Calculations with HSE06@PBE in GPAW were performed for 12 sheets that contain selenium, and the resulting ionisation energy and electron affinity are collected in the table below. All calculations were performed on structures previously relaxed with PBE+D3(BJ).

```
crystal                         form  ionisation energy (eV)  electron affinity (eV)
ZnSe                        2 layers                   6.389                    3.42
W2Se3S                      2 layers                   5.422                    3.61
WMoSe4                      4 layers                   5.012                    3.66
InSe                        4 layers                   5.820                    3.94
Bi2Sb2Te5Se             single layer                   5.287                    4.19
ZnCd3Se4                    2 layers                   6.417                    4.22
In3Se2S                     2 layers                   6.159                    4.34
In4Se3S                     2 layers                   6.197                    4.40
In2SeS                      4 layers                   5.968                    4.49
Bi2TeSe2     turned 180°, Se over Se                   5.975                    4.51
BiSbTeSe2                   2 layers                   5.464                    4.52
GeSn2Se6                    2 layers                   6.223                    5.32
```

In this set of crystals, the ionisation energy shows no clear dependence on the electron affinity. Of the crystals listed, ZnCd3Se4 has the highest ionisation energy, at 6.417 eV, and WMoSe4 the lowest, at 5.012 eV.